Maximum atomic spin moments for crystals that contain lead

The table lists the maximum atomic spin moments of 12 crystals that contain lead, calculated with r2SCAN in VASP 6.6.1. All structures had been relaxed with PBE prior to the calculations. Unlike the other columns, the mean atomic mass follows directly from the formula.

```
crystal	structure	mean atomic mass (u)	max. spin moment of an atom (μB)
GdHgPb	P6_3/mmc	188.35	6.919
Mn2Rh2Pb3Sb	Pm	132.38	3.944
RuPbSe4	Cmmm	104.03	1.154
VCo2Pb	Heusler	94.00	1.183
MnHgPb2O4	P4/mmm	91.74	2.734
ZrRuPb2O6	R3m	70.27	1.477
RuPbO4	Cmmm	62.04	1.583
ZrRuSnPbO6	R3m	61.42	1.460
BaNbCrPbO6	F-43m	58.54	2.749
BaMn2PbO6	P-6m2	55.04	2.839
Fe2SnPbO6	P4/mmm	53.36	3.385
Ni2PbAs2H2O10	C2/m	37.44	0.948
```

Of all entries, GdHgPb shows the largest maximum atomic spin moment (6.919 μB) and Ni2PbAs2H2O10 the smallest maximum atomic spin moment (0.948 μB). Sorting by the mean atomic mass gives no recognizable order in the maximum atomic spin moment. The mean maximum atomic spin moment is 1.418 μB among the 4 crystals that contain ruthenium and 3.088 μB among the others.

Whether each crystal can actually be made is not settled by these calculations. Some are known only on paper.